## Results for crystals of space group P4/mmm that contain fluorine: formation energy, Young's modulus and elastic constant C12

The table lists the formation energy, Young's modulus and elastic constant C12 of 14 crystals of space group P4/mmm that contain fluorine, as calculated with PET-MAD-S 1.6 in UPET 0.3.1.

| crystal | formation energy (eV/atom) | Young's modulus (GPa) | C12 (GPa) |
|---|---|---|---|
| YH2F | -1.651 | 55.47 | 8.5 |
| Li2ClF | -2.450 | 72.01 | 12.4 |
| NaSnBr2F | -1.569 | 23.97 | 12.5 |
| Na2ClF | -2.396 | 48.82 | 26.9 |
| Rb2CaZnF6 | -3.284 | 81.10 | 30.7 |
| CuPbPF | -0.667 | 75.20 | 38.6 |
| CuSnPF | -0.725 | 90.82 | 38.8 |
| CuGePF | -0.576 | 112.81 | 40.2 |
| BaSrF4 | -4.235 | 83.10 | 42.1 |
| CaPbF4 | -3.410 | 80.09 | 58.4 |
| AlPbS2F | -1.602 | 154.43 | 66.3 |
| KWN2F | -1.019 | 268.37 | 73.5 |
| RbWN2F | -0.935 | 273.83 | 84.1 |
| AlCdS2F | -1.478 | 134.54 | 99.3 |

- Crystals with a higher elastic constant C12 tend to have a higher Young's modulus as well.
- An exception is found in CaPbF4 and CuSnPF: although the elastic constant C12 of CaPbF4 is higher (58.4 GPa against 38.8 GPa), its Young's modulus is lower than that of CuSnPF (80.09 GPa against 90.82 GPa).
- The elastic constant C12 is highest for AlCdS2F, at 99.3 GPa, and lowest for YH2F, at 8.5 GPa.